### Calculated lattice parameter a, density and band gap of crystals of space group Cmmm that contain tellurium

The following table gives calculated values for 7 crystals of space group Cmmm that contain tellurium. The lattice parameter a, density and band gap were computed with LDA, and all runs were performed with VASP.

| crystal | a (Å) | density (g/cm³) | band gap (eV) |
|---|---|---|---|
| Bi4TeSO4 | 5.49 | 9.59 | 0.214 |
| GeTeO4 | 6.71 | 6.28 | 0.424 |
| SnTeO4 | 6.90 | 6.57 | 0.643 |
| SiTeO4 | 6.62 | 5.65 | 0.154 |
| VCoTe4 | 8.46 | 7.51 | 0.000 |
| MoTe3O12 | 7.53 | 5.22 | 0.000 |
| Sb4TeSO4 | 5.33 | 7.07 | 0.000 |

For these crystals, lattice parameter a and band gap appear to vary independently of each other. In the series SiTeO4 0.154 eV, GeTeO4 0.424 eV, SnTeO4 0.643 eV, only one element changes, moving down a single group of the periodic table, and the band gap rises at each step. An almost identical lattice parameter a, 6.71 Å for GeTeO4 and 6.62 Å for SiTeO4, does not lead to a similar band gap. The values are 0.424 eV and 0.154 eV.

It is generally the case that LDA gives band gaps smaller than those measured.